We calculated the degree of spin polarisation near the Fermi level and mean nearest-neighbour distance of 8 crystals that contain palladium with PBEsol, using the unnamed plane-wave code, and collect the results in the table below.

| crystal | degree of spin polarisation (%) | mean nearest-neighbour distance (Å) |
|---|---|---|
| CoNi6Pd (P4/mmm) | 74.04 | 2.45 |
| Co2Ni2PdPt (P3m1) | 71.01 | 2.48 |
| CoNiPd2 (Pmm2) | 72.44 | 2.50 |
| MnFeNi5Pd (Immm) | 35.30 | 2.52 |
| FeNi3Pd2 (P4mm) | 70.77 | 2.53 |
| NiPd (I4_1/amd) | 78.68 | 2.59 |
| Mn3FeNiPd3 (Imm2) | 59.68 | 2.60 |
| SmCdPd (P-62m) | 88.99 | 2.89 |

Among the crystals considered, SmCdPd has the largest mean nearest-neighbour distance (2.89 Å), whereas CoNi6Pd has the smallest mean nearest-neighbour distance (2.45 Å). Within this set, the degree of spin polarisation near the Fermi level and the mean nearest-neighbour distance show no clear relation to each other.